# Calculated effective hole mass, effective electron mass and mean nearest-neighbour distance of crystals of three elements

Calculations with PBE in Quantum ESPRESSO gave the effective hole mass, effective electron mass and mean nearest-neighbour distance shown here. The table contains 8 crystals of three elements. The column with the mean atomic mass comes from the formula alone.

```
crystal           mean atomic mass (u)  hole mass (mₑ)  electron mass (mₑ)  mean nearest-neighbour distance (Å)
Y2Se2S (P-6m2)                      74            0.30               0.840                               2.7762
Mg3ZnSe4 (P-43m)                    57            0.43               0.169                               2.5373
Al3SbAs2 (I-4m2)                    59            0.20               0.109                               2.5309
NaAu3Se2 (P-3m1)                   129            0.40               0.229                               2.6765
MgZn5O6 (P3m1)                      37            0.61               0.184                               1.9969
AuBS2 (I-42d)                       68            0.62               0.211                               2.1005
Zn3Te2S (I-4m2)                     81            0.21               0.100                               2.5394
Al3BN4 (Cm)                         18            0.80               0.429                               1.7409
```

The largest mean nearest-neighbour distance in the table belongs to Y2Se2S, at 2.7762 Å. The smallest belongs to Al3BN4, at 1.7409 Å. In most cases, the crystal with the higher mean atomic mass also has the larger mean nearest-neighbour distance. Some pairs break this pattern. Against the trend, the mean nearest-neighbour distance of AuBS2 is smaller than that of Mg3ZnSe4, at 2.1005 Å against 2.5373 Å. This holds although the mean atomic mass of AuBS2 is higher, at 68 u against 57 u.